Using VASP at the MS2 level, we obtain the Fermi velocity, density and mean nearest-neighbour distance of 8 crystals of two elements, listed in the table. The formula fixes the mean atomic mass, so this column is not a calculated result.

```
crystal     structure  mean Fermi velocity (×10⁵ m/s)  density (g/cm³)  mean nearest-neighbour distance (Å)  mean atomic mass (u)
CaLi2          I4/mmm                           5.464              1.1                               3.1528                  18.0
BP          rock salt                          11.108              3.5                               2.1382                  20.9
AlAs        rock salt                           7.374              4.7                               2.6185                  51.0
Al2Rh    antifluorite                           8.129              5.3                               2.5232                  52.3
AgF         rock salt                           2.081              7.1                               2.4559                  63.4
GaAs        rock salt                           9.903              6.6                               2.6362                  72.3
InAs        rock salt                           8.341              7.0                               2.8246                  94.9
CrIr3      Cu3Au type                           5.762             19.4                               2.6710                 157.2
```

Comparing the density with the Fermi velocity, we see no consistent pattern. The Fermi velocity changes direction within the series AlAs 7.374 ×10⁵ m/s, GaAs 9.903 ×10⁵ m/s, InAs 8.341 ×10⁵ m/s, in which one element descends its group. The largest value of the Fermi velocity belongs to BP (11.108 ×10⁵ m/s) and the smallest to AgF (2.081 ×10⁵ m/s). The density barely separates AgF (7.1 g/cm³) from InAs (7.0 g/cm³), while the Fermi velocity does: 2.081 ×10⁵ m/s against 8.341 ×10⁵ m/s.